This table covers 9 crystals of space group P1 that contain oxygen. It shows lattice parameter a, lattice parameter b, formation energy and density. Each value is a PBE result from GPAW.

| crystal | a (Å) | b (Å) | formation energy (eV/atom) | density (g/cm³) |
|---|---|---|---|---|
| ZrTiSi2O8 | 5.690 | 5.6903 | −2.9083 | 2.046 |
| Si3GeC2S2O2 | 5.585 | 5.6839 | −0.6333 | 2.748 |
| ZrTi2Si3O12 | 5.485 | 5.9542 | −2.8796 | 2.505 |
| BiSbAsPO10 | 5.442 | 5.6596 | −1.2905 | 4.985 |
| SiGeSn2O8 | 5.301 | 5.3138 | −1.7049 | 3.430 |
| HfSiGe2N4O2 | 5.235 | 5.7362 | −1.0895 | 4.788 |
| Zr2HfTiO8 | 5.113 | 5.1156 | −3.3290 | 6.410 |
| Zr2HfGeO8 | 5.068 | 5.1109 | −2.9570 | 6.751 |
| SiGeC2O8 | 4.350 | 6.2907 | −1.4347 | 2.777 |

Lattice parameter a spans from 4.350 Å for SiGeC2O8 to 5.690 Å for ZrTiSi2O8. So ZrTiSi2O8 has the largest lattice parameter a and SiGeC2O8 the smallest lattice parameter a. Density and lattice parameter a tend to move in opposite directions. Where the density is higher, the lattice parameter a is mostly smaller. Not every crystal fits. BiSbAsPO10 has a higher density than SiGeC2O8 (4.985 g/cm³ against 2.777 g/cm³), but a larger lattice parameter a (5.442 Å against 4.350 Å). A similar density does not mean a similar lattice parameter a. Si3GeC2S2O2 and SiGeC2O8 show this: 2.748 g/cm³ and 2.777 g/cm³, but 5.585 Å and 4.350 Å.

Usually, PBE gives slightly larger volumes than measured. As a result, densities are slightly too low. Calculations of this kind do not show whether all of these crystals can be made. Some exist only on paper.